Using WC in SIESTA, we calculated the mean nearest-neighbour distance and density of 10 crystals that contain platinum, and the results are listed below. For mean atomic mass, the formula is all that is needed, so this column is not a calculated property.

```
crystal	structure	mean nearest-neighbour distance (Å)	density (g/cm³)	mean atomic mass (u)
Ag3Pt	Cu3Au type	2.85	13.17	129.7
Cs2PtCl6	Fm-3m	2.62	4.30	74.8
Rb2Pt3S4	Fmmm	2.61	6.62	98.3
Rb2PtCl6	Fm-3m	2.59	4.01	64.3
Cu5Pt	C2/m	2.51	11.75	85.5
LiPt2	cubic Laves	2.75	13.25	132.4
Cs2PtI6	Fm-3m	2.97	5.95	135.8
AlPt3	I4/mcm	2.64	17.27	153.1
K2PtCl6	Fm-3m	2.58	3.54	54.0
Ti2PdPtSi4	Pm	2.47	6.92	63.7
```

Crystals with a larger mean nearest-neighbour distance tend to have a higher mean atomic mass as well, though there are exceptions. Exceptions exist. For Ag3Pt, the mean nearest-neighbour distance is 2.85 Å and the mean atomic mass 129.7 u, for AlPt3 they are 2.64 Å and 153.1 u, so the mean nearest-neighbour distance of Ag3Pt is larger while its mean atomic mass is lower. The series K2PtCl6 2.58 Å, Rb2PtCl6 2.59 Å, Cs2PtCl6 2.62 Å swaps a single element for the next one down the same group, and the mean nearest-neighbour distance goes up each time.